The following table gives the elastic constant C33 and density of 8 crystals that contain potassium, as calculated with CHGNet 0.3.0 in the chgnet package.

| crystal | C33 (GPa) | density (g/cm³) |
|---|---|---|
| K2SnF6 (P-3m1) | 28.89 | 3.4 |
| RbKPt2O3 (R-3m) | 22.83 | 4.4 |
| KScSn2O6 (P4/mmm) | 311.59 | 5.2 |
| KLaSn2O6 (P4/mmm) | 248.48 | 6.1 |
| KSbO3 (R-3) | 89.15 | 4.3 |
| K2La2V3O10 (I4/mmm) | 80.99 | 4.9 |
| KZr2BiO6 (P4/mmm) | 304.83 | 6.0 |
| CsK2ScV2O8 (P-3m1) | 52.02 | 3.4 |

The elastic constant C33 and the density tended to rise together: where the elastic constant C33 was higher, the density was usually higher as well. This did not hold for KScSn2O6 and KLaSn2O6. The elastic constant C33 of KScSn2O6, 311.59 GPa, exceeded that of KLaSn2O6, 248.48 GPa, but the density of KScSn2O6 was lower, at 5.2 g/cm³ against 6.1 g/cm³.